Table of longitudinal speed of sound, Poisson's ratio and transverse speed of sound for crystals of two elements

r2SCAN calculations in VASP 6.6.1 supply the longitudinal speed of sound, Poisson's ratio and transverse speed of sound for the 17 crystals of two elements of this table.

| crystal | structure | longitudinal speed of sound (km/s) | Poisson's ratio | transverse speed of sound (km/s) |
|---|---|---|---|---|
| AcLa | P4/mmm | 2.3 | 0.280 | 1.3 |
| NiAu3 | Cu3Au type | 3.4 | 0.441 | 1.1 |
| SrCa3 | Cu3Au type | 3.7 | 0.297 | 2.0 |
| LaTe | rock salt | 3.7 | 0.325 | 1.9 |
| AgO | P4_2/mmc | 4.3 | 0.466 | 1.1 |
| FePt3 | Cu3Au type | 4.5 | 0.340 | 2.2 |
| SnO | rock salt | 4.5 | 0.391 | 1.9 |
| ScPt3 | Cu3Au type | 4.6 | 0.301 | 2.5 |
| ZrAg | P4/nmm | 4.7 | 0.307 | 2.5 |
| KF | rock salt | 4.9 | 0.283 | 2.7 |
| NbW | Fd-3m | 5.0 | 0.364 | 2.3 |
| La2O3 | P-4m2 | 5.0 | 0.328 | 2.5 |
| CoSe | rock salt | 5.2 | 0.311 | 2.7 |
| SnO2 | Fd-3m | 5.6 | 0.245 | 3.3 |
| RhSi | P2_13 | 6.6 | 0.329 | 3.4 |
| NbSi | Cmmm | 6.7 | 0.288 | 3.6 |
| SiC | P6_3mc | 12.5 | 0.154 | 8.0 |

The longitudinal speed of sound ranges from 2.3 km/s for AcLa to 12.5 km/s for SiC. Where the transverse speed of sound is higher, the longitudinal speed of sound is usually higher as well. ScPt3 has a higher transverse speed of sound than NbW (2.5 km/s against 2.3 km/s). Its longitudinal speed of sound, at 4.6 km/s, is nevertheless lower than the 5.0 km/s of NbW. Crystals that contain silicon, 3 in number, average 8.6 km/s in longitudinal speed of sound. The remaining ones average 4.4 km/s.